# Calculated volume per atom and density for crystals of space group R3

The volume per atom and density shown here were calculated for 8 crystals of space group R3 with LAMMPS at the rigid-ion Morse level. Unlike the other values, the mean atomic mass comes directly from the formula. These results do not establish that all of the crystals can be synthesized, and some exist only as calculated structures.

| crystal | mean atomic mass (u) | volume per atom (Å³) | density (g/cm³) |
|---|---|---|---|
| MgZnSn2O6 | 42.3 | 11.335 | 6.20 |
| Zr2FeCuO6 | 39.8 | 11.361 | 5.81 |
| BaTiFe2O6 | 39.3 | 11.870 | 5.50 |
| Ti2MnCoO6 | 30.6 | 10.540 | 4.81 |
| Mg2TiSnO6 | 31.1 | 11.000 | 4.70 |
| CrAl3O6 | 22.9 | 8.680 | 4.38 |
| SrSc2TiO6 | 32.1 | 12.533 | 4.26 |
| MgTi2MnO6 | 27.1 | 10.887 | 4.13 |

Most crystals with a higher mean atomic mass also have a larger volume per atom, with some exceptions. The trend does not always hold. MgZnSn2O6 has a higher mean atomic mass than SrSc2TiO6 (42.3 u against 32.1 u), yet its volume per atom is smaller: 11.335 Å³ compared with 12.533 Å³. SrSc2TiO6 has the largest volume per atom in the table (12.533 Å³), and CrAl3O6 has the smallest volume per atom (8.680 Å³).